Crystals that contain platinum and their calculated mean nearest-neighbour distance, formation energy and density

For 14 crystals that contain platinum the table gives mean nearest-neighbour distance, formation energy and density. The numbers were calculated with SevenNet-0, run in SevenNet 0.13.0. Unlike the other columns, the mean atomic mass is fixed by the formula rather than calculated.

| crystal | structure | mean nearest-neighbour distance (Å) | formation energy (eV/atom) | density (g/cm³) | mean atomic mass (u) |
|---|---|---|---|---|---|
| Ni4Pt2Si5Ge | Pm | 2.3742 | -0.4591 | 8.866 | 69.8 |
| NiPtIr2Ge4 | Pm | 2.4680 | -0.4037 | 12.297 | 116.1 |
| Pt2Si3 | P6_3/mmc | 2.4819 | -0.5411 | 9.690 | 94.9 |
| Co2NiCu4Pt | P4mm | 2.4910 | 0.0399 | 10.884 | 78.2 |
| Fe5CoNiPt | P4/mmm | 2.5170 | -0.0682 | 10.132 | 74.0 |
| Ni2PtRu3 | Pmma | 2.5715 | 0.1029 | 12.753 | 102.6 |
| Al3NiPtRh | P4mm | 2.5751 | -0.9169 | 8.962 | 72.9 |
| PdPtPI | P3m1 | 2.5763 | -0.2762 | 9.590 | 114.8 |
| Fe2Co3Pt3 | P-4m2 | 2.6110 | -0.1167 | 13.856 | 109.2 |
| Pt2SbAs | P-6m2 | 2.7129 | -0.3495 | 12.250 | 146.7 |
| YPt5 | P6/mmm | 2.7624 | -0.6749 | 15.883 | 177.4 |
| In2Pt | antifluorite | 2.8089 | -0.4971 | 10.335 | 141.6 |
| HfPtSn | half-Heusler | 2.8319 | -0.2563 | 11.689 | 164.1 |
| PtBi | NiAs type | 2.8562 | -0.2767 | 14.170 | 202.0 |

- In this table, density and formation energy show no clear relation.
- Ni2PtRu3 has the highest formation energy in the table, 0.1029 eV/atom, while Al3NiPtRh has the lowest, -0.9169 eV/atom.
- Ni4Pt2Si5Ge and Al3NiPtRh have nearly the same density, 8.866 g/cm³ and 8.962 g/cm³, but clearly different formation energies, -0.4591 eV/atom and -0.9169 eV/atom.